The table lists maximum shift of a host atom and outward shift of the neighbours for 13 point defects in crystals that contain indium, all calculated with r2SCAN in VASP 6.6.1.

```
crystal     crystal structure                                                       defect  max. shift of a host atom (Å)  mean outward shift of neighbours (Å)
InTe                rock salt                                 In vacancy, cell of 31 atoms                            0.0                                 0.032
AlGaIn3As5                R3m  In-on-As antisite (next to 3 Al and 1 In), cell of 30 atoms                            0.2                                 0.133
AlGaInAs3                P3m1         As vacancy (next to 3 Al and 1 In), cell of 23 atoms                            0.9                                -0.163
MgZrInC                 P-6m2                          In-on-Mg antisite, cell of 32 atoms                            0.1                                 0.025
GaIn3Sb3P                Amm2                                 Ga vacancy, cell of 31 atoms                            0.4                                -0.335
AlGaIn2O6                  Cm                   In vacancy (4-fold site), cell of 29 atoms                            0.4                                -0.112
AlIn2N3                  P3m1                    N vacancy (site 2 of 6), cell of 35 atoms                            0.1                                -0.095
Nb6AlIn                  Pm-3                          Nb-on-In antisite, cell of 32 atoms                            0.0                                -0.036
GaInN2                    R3m                          In-on-Ga antisite, cell of 28 atoms                            0.2                                 0.162
ScInO3                    R3m                    O vacancy (site 1 of 3), cell of 34 atoms                            0.0                                -0.015
ScAl2InO6                  R3            In-on-Al antisite (site 1 of 2), cell of 40 atoms                            0.2                                 0.176
Sc2Al3InN6                 Cm            In-on-Al antisite (site 2 of 3), cell of 36 atoms                            0.2                                 0.127
AlGa4InP6                P3m1             Al-on-P antisite (site 2 of 6), cell of 36 atoms                            0.2                                 0.067
```

In outward shift of the neighbours, the table spanned -0.335 Å (the Ga vacancy in GaIn3Sb3P) to 0.176 Å (the In-on-Al antisite in ScAl2InO6). No clear relation between outward shift of the neighbours and maximum shift of a host atom was found in this table. Crystals that contain scandium, 3 in all, averaged 0.096 Å in outward shift of the neighbours, against -0.032 Å for the remaining ones.